**Calculated densities of states near the Fermi level for crystals that contain boron**

Below you'll find 13 crystals that contain boron with their densities of states near the Fermi level. These are calculated values. The method was r2SCAN+rVV10, run in VASP. The crystal structures had been relaxed beforehand with r2SCAN, a different method from the one used here. Mean atomic mass needs no calculation here. The formula alone gives it.

```
crystal	structure	mean atomic mass (u)	DOS within 0.2 eV of the Fermi level (states/eV per atom)
CoNiB2	P2_1/m	35	0.44
MoB	Cmcm	53	0.42
InBP2	P-3m1	47	0.34
GaBP2	P-3m1	36	0.28
NiB	Cmcm	35	0.27
CdSnB4	Pmmm	46	0.26
CdGeB4	Pmmm	38	0.21
RuB2	Pmmn	41	0.19
CdSiB4	Pmmm	31	0.19
MoB2	P6_3/mmc	39	0.18
ZrB2	P6/mmm	38	0.10
HfB2	P6/mmm	67	0.10
AlBSbN	P3m1	43	0.08
```

For density of states near the Fermi level, CoNiB2 is at the top with 0.44 states/eV per atom. AlBSbN is at the bottom with 0.08 states/eV per atom. I see no clear relation between mean atomic mass and density of states near the Fermi level in this table. Moving one element down its group, we get CdSiB4 0.19 states/eV per atom, CdGeB4 0.21 states/eV per atom, CdSnB4 0.26 states/eV per atom. The density of states near the Fermi level is higher at each step.